**Elemental crystals: calculated maximum zone-centre phonon frequency without LO shift, minimum optical phonon frequency and volume per atom**

Calculations with PET-OMat-S, run in UPET, gave the maximum zone-centre phonon frequency without LO shift, minimum optical phonon frequency and volume per atom of 10 elemental crystals, which are listed in the table.

\begin{tabular}{lrrrr}
\hline
crystal & structure & max. phonon at Γ, no LO shift (cm⁻¹) & min. optical phonon at Γ (cm⁻¹) & volume per atom (Å³) \\
\hline
Si & I4\_1/amd & 314 & 120.97 & 15.307 \\
Sm & hcp & 60 & 40.18 & 34.267 \\
Ge & I4\_1/amd & 161 & 91.56 & 19.346 \\
Cu & P6\_3/mmc & 246 & 75.86 & 11.795 \\
Co & P6\_3/mmc & 258 & 102.73 & 10.849 \\
Hf & hcp & 97 & 73.18 & 22.408 \\
Te & P3\_121 & 134 & 79.27 & 35.177 \\
Ni & P6\_3/mmc & 298 & 99.68 & 10.789 \\
Mo & P6/mmm & 196 & -199.46 & 16.048 \\
Ta & P6/mmm & 145 & -102.74 & 18.655 \\
\hline
\end{tabular}

Crystals with a higher maximum zone-centre phonon frequency without LO shift mostly had a smaller volume per atom. Comparing Si with Co went against the tendency: the maximum zone-centre phonon frequency without LO shift of Si was higher (314 cm⁻¹ against 258 cm⁻¹), yet its volume per atom was larger (15.307 Å³ against 10.849 Å³). In this set, the volume per atom was largest for Te, with 35.177 Å³, and smallest for Ni, with 10.789 Å³.

A negative number in the phonon table denoted an imaginary frequency. We read each such case as a sign that the structure was unstable in this form.